For 10 films that contain gold we calculated the density of states near the Fermi level, mean nearest-neighbour distance and work function with PBEsol in VASP 6.6.1, and the table collects the results.

| crystal | crystal structure | film | DOS within 0.2 eV of the Fermi level (states/eV per atom) | mean nearest-neighbour distance (Å) | work function (eV) |
|---|---|---|---|---|---|
| Zr5HfAgAu2(100) | Fmm2 | 9.2 Å | 1.2 | 2.872 | 3.846 |
| Au3Bi(100) | Pmmn | 9.1 Å | 0.4 | 2.808 | 4.720 |
| AuSn(11-20) | NiAs type | 6.5 Å | 0.7 | 2.797 | 4.432 |
| Al2In4Au3(111) | – | 11 Å, Al at the surface | 0.4 | 2.777 | 4.351 |
| Ta6Au(111) | – | 13 Å, Au at the surface | 1.2 | 2.750 | 4.655 |
| AuPd(11-20) | R-3m | 7.1 Å | 0.8 | 2.726 | 4.997 |
| AgAu2Sn(10-10) | – | 8 Å, Ag at the surface | 0.4 | 2.700 | 4.554 |
| AlGaAu(110) | – | 11 Å, Al at the surface | 0.3 | 2.576 | 4.626 |
| Ni4Au2SnBi(110) | – | 9 Å, Bi at the surface | 0.6 | 2.575 | 4.478 |
| Ni2AgAu(110) | – | 8 Å, Au at the surface | 1.4 | 2.568 | 5.253 |

The density of states near the Fermi level is highest for Ni2AgAu(110) (1.4 states/eV per atom) and lowest for AlGaAu(110) (0.3 states/eV per atom). In this table there is no clear connection between the density of states near the Fermi level and the work function.